**Results for elemental crystals: density and volume per atom**

The table lists the density and volume per atom of 16 elemental crystals, as calculated at the revPBE+D4 level with the unnamed plane-wave code.

```
crystal,structure,density (g/cm³),volume per atom (Å³)
Al,fcc,2.86,15.7
Si,P6/mmm,3.29,14.2
C,diamond,3.57,5.6
Sn,diamond,5.56,35.4
Zr,hcp,6.50,23.3
Ge,Cmcm,6.59,18.3
In,hcp,7.25,26.3
Gd,hcp,7.88,33.1
Nb,fcc,8.35,18.5
Co,P-3m1,9.28,10.6
Ni,fcc,9.28,10.5
Cu,fcc,9.40,11.2
Pb,bcc,11.36,30.3
Pd,hcp,11.81,15.0
Pd,fcc,11.88,14.9
Ru,hcp,12.44,13.5
```

Of all entries, Ru has the highest density and Al the lowest, with 12.44 g/cm³ and 2.86 g/cm³ respectively. No systematic dependence of the density on the volume per atom can be discerned from these data. The density follows from the mean atomic mass and the volume per atom: the mass in u is divided by the volume in Å³, and the result is multiplied by 1.6605 to convert it to g/cm³.